Results for crystals of space group P-6m2: maximum zone-centre phonon frequency without LO shift and Poisson's ratio

Calculations with PBE, performed in VASP 6.6.1, provide the maximum zone-centre phonon frequency without LO shift and Poisson's ratio of the 9 crystals of space group P-6m2 tabulated below.

```
crystal    max. phonon at Γ, no LO shift (cm⁻¹)  Poisson's ratio
Sc2InCuO4                                691.28           0.3135
ZrHfN2                                   631.31           0.2513
Zr3MoN4                                  591.67           0.3483
Ca3ZnO4                                  575.70           0.3488
BaLiBi                                   315.52           0.2171
La2Se2S                                  303.15           0.3974
Y2Te2Se                                  245.64           0.3621
Ni2SeS                                   222.85           0.4519
Tl3Br2Cl                                 131.94           0.3522
```

The Poisson's ratio ranges from 0.2171 for BaLiBi to 0.4519 for Ni2SeS. Crystals with a higher maximum zone-centre phonon frequency without LO shift tend to have a lower Poisson's ratio, although the relation is not strict. Against this tendency, Sc2InCuO4 has a higher maximum zone-centre phonon frequency without LO shift than BaLiBi (691.28 cm⁻¹ and 315.52 cm⁻¹) but a higher Poisson's ratio (0.3135 and 0.2171). The 3 crystals that contain selenium have a mean Poisson's ratio of 0.4038, compared with 0.3052 for the remaining ones.